Listed here are 12 crystals of space group P6/mmm together with their density and volume per atom, which were obtained from optB86b-vdW calculations in VASP. As for the mean atomic mass, it is fixed by the formula and does not depend on the calculations.

| crystal | density (g/cm³) | volume per atom (Å³) | mean atomic mass (u) |
|---|---|---|---|
| LaIr3Pb2 | 14.7 | 21.298 | 188 |
| Si2Sn | 4.8 | 20.264 | 58 |
| SrGa2Pt3 | 12.2 | 18.453 | 135 |
| SrGa2Ir3 | 12.5 | 17.806 | 134 |
| SrPt6B2 | 14.0 | 16.840 | 142 |
| CaPt6B2 | 13.9 | 16.406 | 137 |
| LaCu5 | 8.1 | 15.632 | 76 |
| Ni6MoSi6 | 6.7 | 11.790 | 47 |
| NbB2 | 6.9 | 9.233 | 38 |
| TaB2 | 12.2 | 9.190 | 68 |
| MoB2 | 7.4 | 8.773 | 39 |
| VB2 | 5.1 | 7.812 | 24 |

Crystals with a larger volume per atom tend to have a higher mean atomic mass as well. One deviation concerns Si2Sn and CaPt6B2, where the volume per atom is larger for Si2Sn (20.264 Å³, compared with 16.406 Å³ for CaPt6B2) but the mean atomic mass of Si2Sn (58 u) is lower than that of CaPt6B2 (137 u).

A further counterexample is given by SrGa2Pt3 relative to SrPt6B2. Here the larger volume per atom belongs to SrGa2Pt3 (18.453 Å³ vs. 16.840 Å³), and yet SrGa2Pt3 has a lower mean atomic mass, 135 u as opposed to 142 u. Splitting the table into the 6 crystals that contain boron and the rest gives mean values of volume per atom of 11.376 Å³ and 17.540 Å³, respectively. Of all entries, VB2 has the smallest volume per atom at 7.812 Å³, whereas LaIr3Pb2 reaches 21.298 Å³, the largest volume per atom listed.